### Crystals that contain zinc and their maximum zone-centre phonon frequency without LO shift, minimum optical phonon frequency and minimum direct gap

The maximum zone-centre phonon frequency without LO shift, minimum optical phonon frequency and minimum direct gap of 14 crystals that contain zinc are given below. Each value is a calculated result. The calculations used HSE06 in the unnamed code.

```
crystal             max. phonon at Γ, no LO shift (cm⁻¹)  min. optical phonon at Γ (cm⁻¹)  minimum direct gap (eV)
Ca2ZnWO6 (I4/m)                                   880.67                          -141.14                      4.7
ZnTe (P6_3mc)                                     200.30                            26.70                      2.2
ZnAg2SnS4 (I-4)                                   346.33                            38.80                      1.7
Mg5ZnTe6 (P-31m)                                  294.53                            49.67                      0.5
Zn2GaCuTe4 (I-42m)                                203.00                            57.56                      1.7
ZnCu2SiS4 (Pmn2_1)                                531.43                            64.74                      2.7
ZnGeAs2 (I-42d)                                   278.62                            74.06                      1.0
ZnAl2Se4 (I-42m)                                  412.49                            91.02                      3.1
HfZnN2 (P3m1)                                     712.17                            92.72                      3.7
HfZn2SnO6 (R3)                                    664.81                           113.55                      4.4
ZnSnO3 (R-3)                                      645.88                           115.43                      3.5
Zn2GeSnO6 (R3)                                    678.25                           115.45                      3.9
ZnO2 (Pa-3)                                       972.32                           134.96                      4.6
Zn2GaPN4 (I-4)                                    905.27                           178.15                      4.4
```

The maximum zone-centre phonon frequency without LO shift mostly grows with the minimum direct gap. A few crystals may break this pattern. An exception: ZnTe has a minimum direct gap of 2.2 eV, above the 0.5 eV of Mg5ZnTe6. Its maximum zone-centre phonon frequency without LO shift, 200.30 cm⁻¹, is lower than the 294.53 cm⁻¹ of Mg5ZnTe6. In the phonon table, imaginary frequencies appear with a minus sign. Where one appears, the structure is not stable in this form.